## Calculated formation energy, mean nearest-neighbour distance and c-axis phonon-limited electron mobility at 300 K for crystals that contain cadmium

Using VASP and the r2SCAN method, we computed the formation energy, mean nearest-neighbour distance and c-axis phonon-limited electron mobility at 300 K for 14 crystals that contain cadmium, and the table gathers them in one place. Mobilities combine HSE06 bands (VASP) with GGA electron–phonon couplings (Quantum ESPRESSO).

| crystal | formation energy (eV/atom) | mean nearest-neighbour distance (Å) | c-axis phonon-limited electron mobility at 300 K (cm²/(V s)) |
|---|---|---|---|
| MgCdSnS3 (P3m1) | −0.8883 | 2.714 | 162 |
| MgCdSe2 (R3m) | −1.1078 | 2.593 | 406 |
| MgCdO2 (R3m) | −1.9915 | 2.022 | 225 |
| Cd2TeSe (P-4m2) | −0.6433 | 2.719 | 987 |
| AlCdAsSe (R3m) | −0.6784 | 2.482 | 1335 |
| CdGeN2 (I-42d) | −0.1194 | 1.967 | 812 |
| Zn2CdSeS2 (I-4m2) | −0.8609 | 2.403 | 478 |
| Zn2CdSeS2 (P3m1) | −0.8323 | 2.402 | 491 |
| CdS (wurtzite) | −0.7982 | 2.547 | 381 |
| AlCdSbSe (R3m) | −0.5391 | 2.555 | 1330 |
| CdSe (wurtzite) | −0.7520 | 2.657 | 724 |
| InCdPS (R3m) | −0.5738 | 2.536 | 1174 |
| Zn3CdO4 (R-3m) | −1.4524 | 2.172 | 437 |
| ZnCdTe2 (P3m1) | −0.5396 | 2.703 | 1104 |

Of all the crystals in the table, AlCdAsSe has the highest c-axis phonon-limited electron mobility at 300 K, at 1335 cm²/(V s), and MgCdSnS3 has the lowest, at 162 cm²/(V s). The c-axis phonon-limited electron mobility at 300 K and the formation energy are broadly linked, in that crystals with a higher c-axis phonon-limited electron mobility at 300 K mostly show a higher formation energy. One exception is AlCdAsSe. Its c-axis phonon-limited electron mobility at 300 K of 1335 cm²/(V s) is higher than the 812 cm²/(V s) of CdGeN2, but its formation energy, at −0.6784 eV/atom, is lower than that of CdGeN2, at −0.1194 eV/atom. Of the crystals in the table, 3 contain magnesium. Their mean c-axis phonon-limited electron mobility at 300 K is 264 cm²/(V s), against 841 cm²/(V s) for the others.

A calculation of this sort does not reveal whether all of these crystals can be synthesised. Several may exist only on paper.